Calculated mean nearest-neighbour distance and formation energy of crystals that contain oxygen

We report the mean nearest-neighbour distance and formation energy of 8 crystals that contain oxygen, calculated at the SevenNet-l3i5 level with SevenNet 0.13.0. We list the mean atomic mass for reference. It follows from the formula.

```
crystal            mean nearest-neighbour distance (Å)  formation energy (eV/atom)  mean atomic mass (u)
ZrHfGe2O8 (Cm)                                   1.884                       -2.46                    45
TiSi3O8 (C222)                                   1.803                       -2.61                    22
Ba3Ti2SnO9 (Cmm2)                                2.135                       -2.79                    51
Y4SbClO4 (C2/m)                                  2.423                       -2.90                    58
La2MgTiO6 (R-3)                                  2.069                       -3.27                    45
LaYAl2O6 (I-42m)                                 2.015                       -3.28                    38
Zr3HfO8 (Amm2)                                   2.083                       -3.35                    48
Zr3HfO8 (P-42m)                                  2.077                       -3.35                    48
```

In this set, the mean nearest-neighbour distance spans 1.803 Å (TiSi3O8) to 2.423 Å (Y4SbClO4). As a general tendency, the mean atomic mass is higher in crystals whose mean nearest-neighbour distance is larger. For LaYAl2O6 and ZrHfGe2O8 the pattern is reversed: LaYAl2O6 leads in mean nearest-neighbour distance (2.015 Å against 1.884 Å), yet its mean atomic mass is lower (38 u against 45 u).